Values of minimum direct gaps in a set of crystals that contain fluorine

For 19 crystals that contain fluorine, the minimum direct gaps were calculated with G0W0@PBE using VASP 6.6.1, and the results are collected below. Crystal structures were taken from earlier PBE relaxations. The mean atomic mass was obtained from the formula of each crystal, not calculated.

| crystal | structure | mean atomic mass (u) | minimum direct gap (eV) |
|---|---|---|---|
| HgF2 | fluorite | 79.5 | 2.5 |
| BiF3 | Fm-3m | 66.5 | 5.6 |
| BaClF | P4/nmm | 63.9 | 8.0 |
| TiTl2F6 | P-3m1 | 63.4 | 7.5 |
| BaF2 | fluorite | 58.4 | 9.6 |
| CaPbF4 | P4/mmm | 53.9 | 7.3 |
| CdF2 | fluorite | 50.1 | 6.0 |
| Cs2NaYF6 | Fm-3m | 49.2 | 10.2 |
| InF3 | R-3c | 43.0 | 7.2 |
| Ag2SiF6 | Fm-3m | 39.8 | 6.1 |
| Li2HfF6 | P-31m | 34.0 | 11.7 |
| KAsF6 | R-3 | 28.5 | 9.7 |
| MgZnF4 | Cmmm | 27.6 | 8.9 |
| ScF3 | ReO3 type | 25.5 | 11.3 |
| KMgF3 | cubic perovskite | 24.1 | 11.4 |
| KAlF4 | I-4m2 | 23.7 | 10.7 |
| Li2ClF | P4/mmm | 17.1 | 9.8 |
| BeF2 | P3_121 | 15.7 | 12.9 |
| LiHF2 | R-3m | 11.5 | 12.4 |

Of all entries, BeF2 has the largest minimum direct gap, at 12.9 eV, and HgF2 the smallest minimum direct gap, at 2.5 eV. The mean atomic mass is usually lower where the minimum direct gap is larger. Compared with Ag2SiF6, BaF2 has a larger minimum direct gap (9.6 eV versus 6.1 eV) and yet a higher mean atomic mass (58.4 u versus 39.8 u). A mean minimum direct gap of 11.3 eV holds for the 3 crystals that contain lithium, compared with 8.4 eV for the remaining ones.